For 11 crystals of space group R-3, the mean nearest-neighbour distance, minimum optical phonon frequency, density and maximum zone-centre phonon frequency without LO shift were calculated with MACE-MPA-0 in MACE and are given in the table.

<table>
<tr><th>crystal</th><th>mean nearest-neighbour distance (Å)</th><th>min. optical phonon at Γ (cm⁻¹)</th><th>density (g/cm³)</th><th>max. phonon at Γ, no LO shift (cm⁻¹)</th></tr>
<tr><td>CuSnO3</td><td>2.075</td><td>109.0</td><td>6.530</td><td>523.07</td></tr>
<tr><td>VNiO3</td><td>1.922</td><td>-41.1</td><td>5.105</td><td>605.96</td></tr>
<tr><td>Ag2ReMoO6</td><td>2.032</td><td>62.5</td><td>8.026</td><td>642.67</td></tr>
<tr><td>MgGeO3</td><td>1.920</td><td>184.4</td><td>4.774</td><td>661.64</td></tr>
<tr><td>La2MgSiO6</td><td>1.972</td><td>45.9</td><td>6.258</td><td>704.96</td></tr>
<tr><td>Sc3AlO6</td><td>2.001</td><td>151.6</td><td>3.853</td><td>708.01</td></tr>
<tr><td>Y2TeO6</td><td>1.997</td><td>120.3</td><td>4.193</td><td>740.81</td></tr>
<tr><td>FeNiSi2O6</td><td>1.705</td><td>125.1</td><td>3.990</td><td>998.25</td></tr>
<tr><td>ZrHgB2O6</td><td>1.566</td><td>87.0</td><td>5.733</td><td>1142.01</td></tr>
<tr><td>ZrCdB2O6</td><td>1.559</td><td>119.6</td><td>4.665</td><td>1157.71</td></tr>
<tr><td>ZrZnB2O6</td><td>1.540</td><td>139.5</td><td>4.400</td><td>1164.63</td></tr>
</table>

Crystals with a higher minimum optical phonon frequency tend to have a lower density. This does not hold for CuSnO3 and VNiO3. The minimum optical phonon frequency of CuSnO3 is higher, 109.0 cm⁻¹ against -41.1 cm⁻¹, while its density is higher, 6.530 g/cm³ against 5.105 g/cm³. The phonon frequencies are tabulated with imaginary values written as negative numbers. If such a value appears, the structure cannot be regarded as stable in this form.